Point defects in crystals that contain nickel compared by density of states near the Fermi level and maximum atomic spin moment

I run r2SCAN calculations in VASP 6.6.1 for 13 point defects in crystals that contain nickel, and the table shows the resulting density of states near the Fermi level and maximum atomic spin moment.

```
crystal     crystal structure                            defect  DOS within 0.4 eV of the Fermi level (states/eV per atom)  max. spin moment of an atom (μB)
ZnBe6Ni                  R-3m        Fe-doped, cell of 32 atoms                                                        0.2                             2.260
InNi                CsCl type                            25% Co                                                        0.4                             1.525
Al4CoNi3               P4/mmm        Au-doped, cell of 64 atoms                                                        0.4                             1.229
MnAl4Ni3               P4/mmm                            25% Ge                                                        0.4                             3.128
Co2Ni2SiGe                 Pm                            25% Au                                                        0.6                             1.218
MnNi2Sn               Heusler                            25% In                                                        0.6                             3.890
AlNi3              Cu3Au type  C interstitial, cell of 33 atoms                                                        0.7                             0.213
MnNi3              Cu3Au type        Mo-doped, cell of 32 atoms                                                        0.7                             3.684
CoNiB                    Ima2        Fe-doped, cell of 24 atoms                                                        0.7                             2.741
MnFeCo3Ni3               P4mm                          16.7% Pd                                                        0.7                             3.548
FeNi4Pd2Pt               P4mm        Al-doped, cell of 32 atoms                                                        0.9                             3.276
CoNi                     R-3m      Ni vacancy, cell of 31 atoms                                                        1.0                             1.950
Ni3Pt              Cu3Au type        Pd-doped, cell of 32 atoms                                                        1.2                             0.878
```

The maximum atomic spin moment tells you little about the density of states near the Fermi level here. The two show no clear link in this table. The mean maximum atomic spin moment is 3.562 μB among the crystals that contain manganese (there are 4) and 1.699 μB among the others.